Crystals of four elements: band gap and formation energy

The table below gives calculated values of the band gap and formation energy for 8 crystals of four elements. All calculations used PBEsol+D3(BJ) as implemented in GPAW 26.7.0.

```
crystal      structure  band gap (eV)  formation energy (eV/atom)
AlGa2As2N        I-4m2           0.00                     -0.1691
KGaTeO            Pmm2           0.00                     -1.0392
AlIn2AsN2         P3m1           0.00                     -0.1354
Li2Ga2TeSe3         C2           2.06                     -0.7706
Cs2NaAlH6        Fm-3m           2.27                     -0.3480
Li2ZnGeO4         C2/m           2.66                     -1.9138
Li2MgGeO4         C2/m           3.59                     -2.2846
RbNaBeF4          P6_3           6.35                     -3.0081
```

The 3 crystals that contain gallium have a mean band gap of 0.69 eV, compared with 2.97 eV for the rest. There is a clear tendency for the band gap to be smaller in crystals whose formation energy is higher. For Cs2NaAlH6 and KGaTeO, the trend does not hold: the formation energy is -0.3480 eV/atom for Cs2NaAlH6 and -1.0392 eV/atom for KGaTeO, whereas the band gap is 2.27 eV and 0.00 eV, respectively, so the band gap of Cs2NaAlH6 is larger.